**Calculated density and formation energy for crystals of space group P-3m1**

The table lists 13 crystals of space group P-3m1 together with their density and formation energy, as calculated with PBEsol in the unnamed code. Unlike the other columns, the mean atomic mass comes straight from the formula rather than from the calculations.

```
crystal     density (g/cm³)  mean atomic mass (u)  formation energy (eV/atom)
InAu2Sn              11.799                 156.9                      -0.228
HfCu2P2               8.224                  73.5                      -0.670
Ba3TiTa2O9            8.091                  64.4                      -3.107
Ti3MoGe2              7.097                  64.1                      -0.558
Ti3Cu2Mo              7.060                  61.1                      -0.099
Sc2HfN3               7.664                  51.7                      -2.079
Ti3MoSi2              5.654                  49.3                      -0.632
Ti3Al2Mo              5.201                  48.9                      -0.382
Al2AsP                3.925                  40.0                      -0.330
Sc2ZrN3               5.443                  37.2                      -2.067
Ti3CN2                5.355                  30.6                      -1.614
Sc2TiN3               4.781                  30.0                      -2.036
NaLi3C2O6             2.109                  13.7                      -1.763
```

As a rough rule here, the higher the density, the higher the mean atomic mass. A case that breaks the pattern is Sc2ZrN3 next to Ti3Al2Mo. Its density is higher, 5.443 g/cm³ compared with 5.201 g/cm³, and still its mean atomic mass is lower, 37.2 u compared with 48.9 u. Although the atoms of Ti3Al2Mo are heavier than those of Sc2ZrN3, Ti3Al2Mo is less dense. Each atom in Ti3Al2Mo occupies 15.6 Å³, compared with 11.3 Å³ in Sc2ZrN3, and that larger volume accounts for the difference. For Sc2TiN3 4.781 g/cm³, Sc2ZrN3 5.443 g/cm³, Sc2HfN3 7.664 g/cm³, with one element swapped for the next one down the group, the density increases step by step. The density is highest for InAu2Sn and lowest for NaLi3C2O6, with values of 11.799 g/cm³ and 2.109 g/cm³.